For 13 films with (100) faces I calculated the minimum direct gap, mean nearest-neighbour distance and ionisation energy with PBEsol, running the calculations in VASP. The table lists the results.

| crystal | crystal structure | film | minimum direct gap (eV) | mean nearest-neighbour distance (Å) | ionisation energy (eV) |
|---|---|---|---|---|---|
| BaCdSbF(100) | P4/nmm | 6.8 Å | 0.5 | 2.672 | 3.24 |
| GaIn2P3(100) | Imm2 | 6.1 Å | 0.9 | 2.411 | 5.25 |
| YSc2InN4(100) | I-4m2 | 11.6 Å | 1.0 | 2.220 | 3.76 |
| In2SeS(100) | Pmn2_1 | 8.1 Å | 1.2 | 2.596 | 5.44 |
| Te8S(100) | C2 | 3.7 Å | 1.2 | 2.674 | 4.97 |
| Ga2In3P5(100) | I-4m2 | 8.0 Å | 1.3 | 2.430 | 5.18 |
| Sc2TeSe2(100) | I-4m2 | 4.1 Å | 1.3 | 2.593 | 5.73 |
| ZrSeO(100) | P4/nmm | 3.6 Å | 1.5 | 2.310 | 5.66 |
| NbNO(100) | I4_1md | 7.8 Å | 1.5 | 1.914 | 6.41 |
| TiO2(100) | P4_2/mnm | 6.9 Å | 2.1 | 1.869 | 7.80 |
| MgSiN2(100) | Pna2_1 | 5.3 Å | 2.4 | 1.745 | 4.87 |
| ZrHfO4(100) | Pmmn | 7.1 Å | 3.6 | 2.006 | 5.85 |
| Al2O3(100) | C2/m | 11.5 Å | 4.5 | 1.791 | 6.96 |

In this table Te8S(100) reaches the largest mean nearest-neighbour distance, 2.674 Å, while MgSiN2(100) has the smallest mean nearest-neighbour distance, 1.745 Å. Most crystals with a larger mean nearest-neighbour distance come out with a smaller minimum direct gap. This does not hold for Sc2TeSe2(100) and YSc2InN4(100): Sc2TeSe2(100) has the larger mean nearest-neighbour distance of the two, 2.593 Å against 2.220 Å, and still the larger minimum direct gap, 1.3 eV against 1.0 eV.